Calculations with VASP 6.6.1 at the r2SCAN+rVV10 level yielded the net spin moment per atom and band gap reported below for 6 sheets that contain chlorine. The geometries were taken from earlier relaxations performed with PBE+D3(BJ).

| crystal | form | net moment per atom (μB) | band gap (eV) |
|---|---|---|---|
| TiCl3 | 2 layers | 0.25 | 0.28 |
| Ca2FeClO3 | single layer | 0.67 | 0.00 |
| NiICl | 3 layers | 0.66 | 0.00 |
| VCl3 | single layer | 0.50 | 0.57 |
| Ti2Br3Cl3 | single layer | 0.25 | 0.51 |
| VClO | single layer | 0.67 | 0.16 |

Across the table, the band gap generally runs opposite to the net spin moment per atom: where the net spin moment per atom is larger, the band gap is usually smaller. This trend does not hold for every pair, however. Of VCl3 and TiCl3, VCl3 has the larger net spin moment per atom (0.50 μB against 0.25 μB), yet its band gap (0.57 eV) is larger than that of TiCl3 (0.28 eV).